The table below lists the density of states near the Fermi level, density, band gap and volume per atom of 11 crystals of three elements. All values were calculated with r2SCAN+rVV10 in the unnamed code.

```
crystal,structure,DOS within 0.2 eV of the Fermi level (states/eV per atom),density (g/cm³),band gap (eV),volume per atom (Å³)
GeSn5C4,R3m,0.1,6.58,0.0,18.0
Ga2IN,P-6m2,0.2,5.44,0.0,21.4
HgSnSe2,P-6m2,0.2,5.70,0.0,34.8
BaZn4Si3,P4/mmm,0.2,5.36,0.0,18.7
Al3NiCu2,P4/mmm,0.2,5.96,0.0,12.4
Al2CuAg,P-6m2,0.2,6.35,0.0,14.7
Pt2SiGe,P2_1/m,0.2,13.05,0.0,15.6
ZrSiGe,F222,0.3,6.18,0.0,17.2
MoGeO2,R-3m,0.3,7.16,0.0,11.6
Rb2SbCl6,Fm-3m,0.4,3.30,0.0,28.2
NiSbS3,C2/m,0.4,4.78,0.0,19.2
```

Of the crystals in the table, Pt2SiGe has the highest density, at 13.05 g/cm³, and Rb2SbCl6 has the lowest, at 3.30 g/cm³. In this table, a larger volume per atom mostly goes along with a lower density. One exception is GeSn5C4 compared with Al3NiCu2: its volume per atom is larger, 18.0 Å³ against 12.4 Å³, but its density of 6.58 g/cm³ is higher than the 5.96 g/cm³ of Al3NiCu2. Although GeSn5C4 has the larger volume per atom, it is the denser of the two, because its atoms are heavier on average: 71.42 u against 44.46 u for Al3NiCu2. Density is the mean atomic mass divided by the volume per atom, so this difference in mass accounts for the result. Taken together, the 4 crystals in the table that contain germanium have a mean density of 8.24 g/cm³. For the other crystals, the mean is 5.27 g/cm³.